This table collects calculated mean nearest-neighbour distance, density and formation energy for 15 crystals that contain tantalum. The calculations used PBEsol and were carried out in GPAW.

```
crystal      structure  mean nearest-neighbour distance (Å)  density (g/cm³)  formation energy (eV/atom)
TaWMo             Cmmm                                 2.73             15.8                      -0.106
Ta2NbRu4W         P4mm                                 2.69             14.1                      -0.133
TaNb2Al7Cu          Cm                                 2.67              6.0                      -0.258
Ti7TaSi8          Pmmm                                 2.60              5.4                      -0.570
TaCu              C2/m                                 2.50             13.6                       0.251
Ta6ZnBeGa2        Amm2                                 2.49             13.8                      -0.188
Ta2SiS            Amm2                                 2.44             10.8                      -0.244
Li2TaVGa2S8       C2/m                                 2.37              4.1                      -0.919
HfTa2C3           Cmcm                                 2.23             14.0                      -0.793
HfTa2N3          P-3m1                                 2.20             15.0                      -1.337
K3Ta2NbO9       P4/mmm                                 2.16              6.3                      -2.684
LuTaGe2O6       P4/mmm                                 2.13              7.3                      -1.897
Sr2TaAlO6        Fm-3m                                 2.09              6.7                      -3.147
Ti3TaO8           Immm                                 1.97              5.8                      -3.020
TaSbO5            Pmma                                 1.94              6.6                      -2.058
```

Of the crystals in the table, TaWMo has the largest mean nearest-neighbour distance, at 2.73 Å, and TaSbO5 has the smallest mean nearest-neighbour distance, at 1.94 Å. As a rule, the mean nearest-neighbour distance rises as the formation energy rises, although individual crystals deviate. TaCu is an exception to this: its formation energy is higher than that of Ta2NbRu4W (0.251 eV/atom against -0.133 eV/atom), yet its mean nearest-neighbour distance is smaller (2.50 Å against 2.69 Å). The comparison of Ta6ZnBeGa2 with TaNb2Al7Cu gives another exception. Although Ta6ZnBeGa2 has a higher formation energy (-0.188 eV/atom versus -0.258 eV/atom), its mean nearest-neighbour distance is smaller: 2.49 Å against 2.67 Å for TaNb2Al7Cu. Calculations of this kind do not show whether all of these crystals can be made. Some of them exist only on paper.